**Crystals with the rock-salt structure that contain platinum: lattice parameter a and density**

Below you will find 8 crystals with the rock-salt structure that contain platinum, each with its lattice parameter a and density as calculated in VASP with PBE.

| crystal | a (Å) | density (g/cm³) |
|---|---|---|
| PtBi | 5.74 | 14.18 |
| PtAs | 5.24 | 12.49 |
| PtIr | 5.19 | 18.41 |
| PtC | 4.47 | 15.39 |
| PtBr | 5.47 | 11.18 |
| PtGe | 5.21 | 12.55 |
| PtSb | 5.54 | 12.41 |
| KPt | 6.46 | 5.76 |

On the whole, the density goes down as the lattice parameter a goes up: where the lattice parameter a is larger, the density is mostly lower. The tendency does not hold for PtBi and PtAs. Although PtBi has a larger lattice parameter a (5.74 Å against 5.24 Å), its density (14.18 g/cm³) is higher than that of PtAs (12.49 g/cm³).